### Density, elastic constant C44 and Debye temperature across a set of crystals that contain tellurium

These 13 crystals that contain tellurium are listed with their density, elastic constant C44 and Debye temperature, which we calculated with PET-OMat-S in UPET.

| crystal | structure | density (g/cm³) | C44 (GPa) | elastic Debye temperature (K) |
|---|---|---|---|---|
| Zn2TeS | P-4m2 | 4.884 | 32.63 | 260.6 |
| Cd8Te3Se4S | R3m | 5.329 | 11.68 | 169.2 |
| LiAl2AgTe4 | I-4 | 4.549 | 20.57 | 190.4 |
| Cu4GeTe5 | R-3m | 7.410 | 36.17 | 214.8 |
| Hg5Te4Se | R3m | 7.396 | 12.19 | 139.2 |
| Pb5TeS4 | R-3m | 7.497 | 38.76 | 198.3 |
| Ga2SnTe | I-42d | 5.095 | 24.19 | 203.3 |
| TlSbTe2 | R-3m | 6.897 | 19.44 | 139.4 |
| Cd3TeS2 | P3m1 | 4.991 | 10.60 | 182.4 |
| CoPtTe2 | P-3m1 | 10.620 | 16.89 | 191.5 |
| VCrTe3 | R-3 | 6.542 | 32.78 | 215.4 |
| Cd2TeS | P3m1 | 5.142 | 11.39 | 173.5 |
| GePbTeSe | P4/mmm | 6.807 | 12.73 | 198.9 |

Looking at Debye temperature, the range runs from 139.2 K for Hg5Te4Se up to 260.6 K for Zn2TeS. On the whole, the crystals with a higher Debye temperature are also the ones with a higher elastic constant C44. Compare Zn2TeS and Pb5TeS4. The Debye temperature of Zn2TeS is higher (260.6 K against 198.3 K), but its elastic constant C44 is lower (32.63 GPa against 38.76 GPa). Pb5TeS4 and GePbTeSe match in Debye temperature, 198.3 K to 198.9 K, yet differ clearly in elastic constant C44, 38.76 GPa to 12.73 GPa. These results do not settle whether every crystal here can be made. Some of them are only known on paper.